Computed band gaps of crystals that contain antimony

We calculated the band gaps of 8 crystals that contain antimony with PBEsol+D3, using GPAW, and collected the results in the table below. The crystal structures used here had been relaxed beforehand with PBE. The mean atomic mass needs no calculation of this kind, since the formula fixes it.

```
crystal     structure  mean atomic mass (u)  band gap (eV)
LiBeSb       P6_3/mmc                 45.90            1.3
B4Sb3P           Amm2                 54.94            0.5
Na2SbH2Cl          Pm                 34.20            0.4
Ag3Bi2SbS6      P-3m1                 87.97            0.1
AlIn3Sb2P2       Amm2                 84.61            0.0
Si3Sb4         P6_3/m                 81.61            0.0
InSb             Pmmn                118.29            0.0
InSbTe2Se          Pm                114.15            0.0
```

The 3 crystals that contain indium have a mean band gap of 0.0 eV, compared with 0.5 eV for the others. On the whole, the mean atomic mass goes down as the band gap goes up: where the band gap is larger, the mean atomic mass is mostly lower. The trend does not hold for Ag3Bi2SbS6 and Si3Sb4. The band gap is 0.1 eV for Ag3Bi2SbS6 and 0.0 eV for Si3Sb4, while the mean atomic mass is 87.97 u for Ag3Bi2SbS6, which is higher than the 81.61 u of Si3Sb4.